Calculated refractive indices at 589 nm of crystals that contain germanium

The refractive indices at 589 nm of 9 crystals that contain germanium have been calculated with HSE06+BSE, using VASP. The results are collected in the following table. Before the values were calculated, the structures were relaxed with HSE06. It should be kept in mind that the mean atomic mass is given by the formula alone.

| crystal | refractive index at 589 nm | mean atomic mass (u) |
|---|---|---|
| Zn4SiGeO8 (I-4) | 1.9 | 35.02 |
| Ca2GeO4 (I4/mmm) | 2.0 | 30.97 |
| Sc2Ge2O7 (C2/m) | 2.0 | 31.56 |
| SiGe6O8 (F-43m) | 2.2 | 39.46 |
| HfGeO3 (cubic perovskite) | 3.0 | 59.82 |
| GeSnO3 (cubic perovskite) | 2.8 | 47.87 |
| GeSiO3 (cubic perovskite) | 2.7 | 29.74 |
| Zn2GeO4 (I-42d) | 1.9 | 38.20 |
| TiGeO3 (cubic perovskite) | 3.2 | 33.70 |

The values show no evident connection between the refractive index at 589 nm and the mean atomic mass.